The table below lists the surface energy and mean nearest-neighbour distance of 8 films that contain antimony, all calculated with MACE-MPA-0 in MACE 0.3.16.

```
crystal            crystal structure    film  surface energy (J/m²)  mean nearest-neighbour distance (Å)
BiSbTe3(100)                    Immm   6.8 Å                   0.24                                 3.05
ScSb(001)                  rock salt  17.6 Å                   0.53                                 2.91
InAlSb2(11-20)                  P3m1   8.9 Å                   0.38                                 2.72
AlGa4Sb5(100)                   Imm2   4.4 Å                   0.39                                 2.64
In3SbAsP(010)                   Imm2   4.4 Å                   0.39                                 2.62
GaIn2SbAs2(11-20)               P3m1   6.6 Å                   0.39                                 2.59
FeSb2(010)                      Pnnm  16.1 Å                   0.88                                 2.54
Al3SbPN(010)                      Cm   5.4 Å                   0.64                                 2.09
```

The surface energy ranges from 0.24 J/m² for BiSbTe3(100) up to 0.88 J/m² for FeSb2(010). Crystals with a higher surface energy mostly show a smaller mean nearest-neighbour distance, with some exceptions. One exception is ScSb(001) against AlGa4Sb5(100): ScSb(001) has the higher surface energy (0.53 J/m² against 0.39 J/m²), yet its mean nearest-neighbour distance is larger, at 2.91 Å compared with 2.64 Å.